# Screening results: density and mean nearest-neighbour distance for crystals of space group P-3m1 that contain mercury

The table below lists the density and mean nearest-neighbour distance of 14 crystals of space group P-3m1 that contain mercury, all calculated with PBEsol in VASP 6.6.1.

```
crystal     density (g/cm³)  mean nearest-neighbour distance (Å)
Cs2CdHgBr6            5.154                               2.9856
Ca3CdHg2              6.724                               3.2045
Mg2HgO3               7.515                               2.1658
TiAg2HgO4             7.990                               2.0441
Hg2SnS3               8.029                               2.7543
Ba2SrHg3              8.131                               3.4599
La3Cd2Hg              8.153                               3.3118
SrHg2As2              8.325                               2.7895
Hg3SeS2               9.711                               2.7544
K2Hg7                 9.816                               3.1187
Rb2Hg7                9.888                               3.1575
Hg3Te2S               9.899                               2.8831
Hg3Se2S               9.919                               2.7923
Hg3Sb2               10.569                               2.9521
```

- The density does not follow the mean nearest-neighbour distance in any obvious way here.
- Take Cs2CdHgBr6 and Hg3Sb2. Their mean nearest-neighbour distance is almost the same, 2.9856 Å and 2.9521 Å, but the density comes out clearly different, 5.154 g/cm³ and 10.569 g/cm³.
- At the top of the range, the density of Hg3Sb2 is highest, at 10.569 g/cm³. At the bottom sits Cs2CdHgBr6, with 5.154 g/cm³.